The table lists volume per atom, formation energy and density for 15 crystals of three elements, calculated with PBEsol in GPAW. Unlike the other values, the mean atomic mass follows directly from the formula.

| crystal | structure | mean atomic mass (u) | volume per atom (Å³) | formation energy (eV/atom) | density (g/cm³) |
|---|---|---|---|---|---|
| Si3Sn2C3 | P3m1 | 44.71 | 15.33 | 0.4494 | 4.8 |
| V2GeSn | P3m1 | 73.31 | 18.74 | 0.3137 | 6.5 |
| In2SbN | R3m | 91.35 | 23.37 | 0.2884 | 6.5 |
| FeCo2Pd | P4/mmm | 70.03 | 11.89 | 0.0341 | 9.8 |
| Cu3TeSe | Pmm2 | 79.44 | 17.50 | -0.0728 | 7.5 |
| PbBi2Te4 | I-4m2 | 162.22 | 35.01 | -0.1308 | 7.7 |
| TaNbRu6 | P4/mmm | 110.03 | 14.28 | -0.1501 | 12.8 |
| TaPtSi2 | Pmn2_1 | 108.05 | 15.63 | -0.4470 | 11.5 |
| TiBeCo2 | Heusler | 43.69 | 10.57 | -0.4616 | 6.9 |
| GaInS3 | P6_3/mmc | 56.14 | 21.08 | -0.5264 | 4.4 |
| Nb4SiC3 | P6_3/mmc | 54.47 | 12.28 | -0.6553 | 7.4 |
| Sn3CO8 | Cmmm | 41.34 | 10.62 | -0.9581 | 6.5 |
| TaInO4 | Cmc2_1 | 59.96 | 12.91 | -2.2680 | 7.7 |
| ZrNF | P-43m | 41.41 | 11.67 | -2.5303 | 5.9 |
| KAlF4 | P4/mbm | 23.68 | 13.21 | -3.3339 | 3.0 |

The largest volume per atom belongs to PbBi2Te4 (35.01 Å³), the smallest to TiBeCo2 (10.57 Å³). Across the table, volumes per atom and mean atomic masses mostly rise together. Not every pair follows the rule. The volume per atom of GaInS3 is larger than that of TaNbRu6, 21.08 Å³ against 14.28 Å³, yet its mean atomic mass, 56.14 u, is lower than that of TaNbRu6, 110.03 u. The mean atomic mass of Si3Sn2C3, 44.71 u, differs clearly from that of TaPtSi2, 108.05 u, although their volumes per atom are close (15.33 Å³ and 15.63 Å³).